For 13 films with (100) faces, the work function and density of states near the Fermi level were calculated with LDA in SIESTA. The values are collected in the following table. The structures were taken from an earlier relaxation with r2SCAN.

```
crystal          crystal structure    film  work function (eV)  DOS within 0.2 eV of the Fermi level (states/eV per atom)
Ba2IrO4(100)                I4/mmm   4.0 Å               2.522                                                        0.7
HfTiN2(100)                   C2/m   9.3 Å               3.213                                                        0.4
Zr5HfAgAu2(100)               Fmm2   4.6 Å               3.486                                                        1.4
Ba2Cu3O5(100)                 Cmmm   5.9 Å               3.683                                                        0.4
Hf2Al3(100)                   Fdd2   7.1 Å               3.851                                                        0.8
YRh2Si2(100)                I4/mmm   6.0 Å               4.185                                                        0.6
Al4CuRu(100)                  I422  11.9 Å               4.187                                                        0.5
ZnAl4Ni(100)                  I422  12.1 Å               4.204                                                        0.4
GaIn2Te3(100)                 C2/m  19.2 Å               4.508                                                        0.4
PtRu3(100)                    Imm2   5.4 Å               4.931                                                        1.5
IrW(100)                      Pmma   6.7 Å               4.956                                                        1.0
CoNiSi2(100)                  P2_1  13.2 Å               5.068                                                        0.3
NbWO4(100)                    Cmmm   7.0 Å               5.444                                                        0.8
```

The values in the table reveal no clear connection between density of states near the Fermi level and work function. Of all entries, PtRu3(100) shows the highest density of states near the Fermi level and CoNiSi2(100) the lowest, with values of 1.5 states/eV per atom and 0.3 states/eV per atom.